# Mean nearest-neighbour distance and surface energy of films that contain ruthenium from calculation

The table below lists the mean nearest-neighbour distance and surface energy of 10 films that contain ruthenium. I calculated all values with SevenNet-l3i5 in SevenNet 0.13.0.

```
crystal,crystal structure,film,mean nearest-neighbour distance (Å),surface energy (J/m²)
TiNbRu2(110),Heusler,6.6 Å,2.6165,1.642
NiRuSi4(101),P4/mmm,6.4 Å,2.3423,1.193
CoIrRu2(100),I4/mmm,5.6 Å,2.6494,2.970
CoRu2Sn(110),Heusler,4.4 Å,2.6120,1.459
ScRu(110),CsCl type,18.2 Å,2.7254,1.529
Al4CoNiRu2(100),I4/mmm,8.3 Å,2.4760,1.907
GaRu3(0001),P6_3/mmc,4.4 Å,2.6454,1.976
MgRuN2(11-20),R3m,9.8 Å,1.9016,0.587
CoNiRuGe6(110),Imm2,13.1 Å,2.4180,0.746
Hf2NiRu(110),Heusler,9.1 Å,2.6212,1.135
```

I find the highest surface energy for CoIrRu2(100), 2.970 J/m², and the lowest for MgRuN2(11-20), 0.587 J/m². On the whole, the surface energy is higher where the mean nearest-neighbour distance is larger, though not in every case. Hf2NiRu(110) and Al4CoNiRu2(100) go against this: with 2.6212 Å against 2.4760 Å, Hf2NiRu(110) has the larger mean nearest-neighbour distance, while its surface energy (1.135 J/m²) is lower than that of Al4CoNiRu2(100) (1.907 J/m²). A further exception is ScRu(110). Its mean nearest-neighbour distance is larger than that of GaRu3(0001) (2.7254 Å against 2.6454 Å), yet its surface energy is lower (1.529 J/m² against 1.976 J/m²).